**Formation energy, effective hole mass and minimum direct gap of crystals of space group Cm**

The formation energy, effective hole mass and minimum direct gap shown for the following 12 crystals of space group Cm were obtained by calculation, with PBEsol as the method and VASP as the code.

```
crystal        formation energy (eV/atom)  hole mass (mₑ)  minimum direct gap (eV)
Ga6SbAsP4                          -0.316            0.15                    0.737
Sc2Al3Ga2N7                        -1.167            0.52                    2.428
In8AsP7                            -0.096            0.12                    0.477
Ba4Y2ScAlSe10                      -1.835            0.43                    1.520
AlGa2In2P5                         -0.344            0.22                    1.356
YSc3B2N6                           -1.335            1.50                    2.277
Zn3CdHg2S6                         -0.543            0.27                    0.713
HfSn3Se2S6                         -0.643            0.74                    0.359
BaSrHN                             -0.650            1.46                    1.854
HfSiN2O                            -1.898            1.43                    3.104
ZrSi2GeO8                          -2.531            2.61                    4.255
ZrTiSnPb3O9                        -2.162            0.69                    2.831
```

Among these crystals, ZrSi2GeO8 has the largest effective hole mass (2.61 mₑ) and In8AsP7 the smallest (0.12 mₑ). In most cases, a crystal whose formation energy is higher has a smaller effective hole mass. One exception is YSc3B2N6. Its formation energy of -1.335 eV/atom is higher than the -2.162 eV/atom of ZrTiSnPb3O9, but its effective hole mass, 1.50 mₑ, is larger than that of ZrTiSnPb3O9, 0.69 mₑ. The 3 crystals that contain oxygen have a mean effective hole mass of 1.58 mₑ, while the others have a mean of 0.60 mₑ.